The table below lists the longitudinal speed of sound and Debye temperature of 7 crystals of space group Immm that contain oxygen, calculated with MACE-MPA-0 in MACE 0.3.16.

| crystal | longitudinal speed of sound (km/s) | elastic Debye temperature (K) |
|---|---|---|
| K2MgO2 | 4.53 | 280 |
| Sr2CuS2O | 4.61 | 277 |
| Ir3SnO8 | 5.72 | 418 |
| K2TiO3 | 6.19 | 490 |
| Ca2Mg2CdO5 | 7.22 | 605 |
| Na2TiO3 | 7.77 | 689 |
| Li2TiO3 | 8.36 | 795 |

Of all entries, Li2TiO3 has the highest Debye temperature, at 795 K, while Sr2CuS2O has the lowest Debye temperature, at 277 K. Longitudinal speed of sound and Debye temperature follow each other loosely: the crystals with a higher longitudinal speed of sound are mostly those with a higher Debye temperature. A counterexample is given by Sr2CuS2O and K2MgO2. Although Sr2CuS2O has the higher longitudinal speed of sound (4.61 km/s against 4.53 km/s), a lower Debye temperature is obtained for it (277 K against 280 K). A mean Debye temperature of 658 K is obtained for the 3 crystals that contain titanium, compared with 395 K for the others. A steady decrease in Debye temperature is seen when one element is replaced by the next one down its group: Li2TiO3 795 K, Na2TiO3 689 K, K2TiO3 490 K.